The table below lists the maximum gap near the Fermi level, distance to the site's neighbours and change in volume per atom of 13 point defects in crystals that contain sulfur, calculated with r2SCAN in VASP.

| crystal | crystal structure | defect | max. gap near the Fermi level (eV) | mean distance to neighbours (Å) | change in volume (%) |
|---|---|---|---|---|---|
| Cd6Se5S | R3 | 16.7% Ag | 0.975 | 2.60 | -1.6 |
| Pb6SeS5 | P2/m | Ge-doped, cell of 24 atoms | 0.728 | 2.93 | -0.5 |
| ScTlS2 | P6_3/mmc | As-doped, cell of 32 atoms | 1.093 | 2.75 | 0.4 |
| Ag3SO4F | P-43m | Cd-doped, cell of 36 atoms | 0.974 | 2.33 | 0.8 |
| Zn3TeSeS | P3m1 | Sb-doped, cell of 36 atoms | 0.965 | 2.55 | 0.8 |
| KCrS2 | R-3m | 25% Sr | 1.348 | 2.99 | 0.9 |
| Zn2SeS | P3m1 | 16.7% Al | 1.588 | 2.38 | 1.6 |
| Mg3TeSeS | Imm2 | Cl-doped, cell of 30 atoms | 2.339 | 2.69 | 1.7 |
| Ag3AsS4 | Pmn2_1 | Bi-doped, cell of 32 atoms | 0.895 | 2.50 | 2.8 |
| MgZn3S4 | P3m1 | 25% As | 1.015 | 2.47 | 2.8 |
| MnGa2S4 | I-4 | Pb-doped, cell of 35 atoms | 1.068 | 2.67 | 3.1 |
| Li3NbS4 | P-43m | 16.7% Ga | 2.103 | 2.71 | 6.0 |
| ZnS | P6_3mc | 25% In | 0.820 | 2.67 | 10.5 |

The maximum gap near the Fermi level did not follow the change in volume per atom in any evident way. The maximum gap near the Fermi level was largest for Cl-doped Mg3TeSeS (2.339 eV) and smallest for Ge-doped Pb6SeS5 (0.728 eV).